**Data set of volume per atom and maximum atomic spin moment for crystals that contain carbon**

The volume per atom and maximum atomic spin moment given here for 8 crystals that contain carbon were obtained by calculation, using PBE+U as implemented in VASP 6.6.1. The mean atomic mass depends only on the formula and is listed for reference, not as a calculated result.

| crystal | mean atomic mass (u) | volume per atom (Å³) | max. spin moment of an atom (μB) |
|---|---|---|---|
| Gd2NiIr5C2 (P4/mbm) | 135.8 | 14.28 | 6.88 |
| EuAg4C4 (P4_2/n) | 70.2 | 17.36 | 6.74 |
| Eu6Ag16C (Im-3m) | 115.2 | 22.53 | 6.74 |
| Eu3MoC7 (Cmcm) | 57.8 | 15.33 | 6.72 |
| SrMnC2O6 (R-3m) | 26.3 | 12.71 | 4.63 |
| LiMnC2O6 (R-3) | 18.2 | 9.95 | 4.30 |
| CaFeCO4 (Cccm) | 24.6 | 15.19 | 3.69 |
| Sr4V2CO9 (Imm2) | 38.0 | 14.32 | 1.91 |

Crystals with a higher mean atomic mass mostly have a larger maximum atomic spin moment as well, though not in every case. Sr4V2CO9 and LiMnC2O6 go against this tendency. The mean atomic mass of Sr4V2CO9 (38.0 u) is higher than that of LiMnC2O6 (18.2 u), yet its maximum atomic spin moment (1.91 μB) is smaller than the maximum atomic spin moment of LiMnC2O6 (4.30 μB). Whether each of these crystals can be made is not something these calculations can show. Some exist only on paper.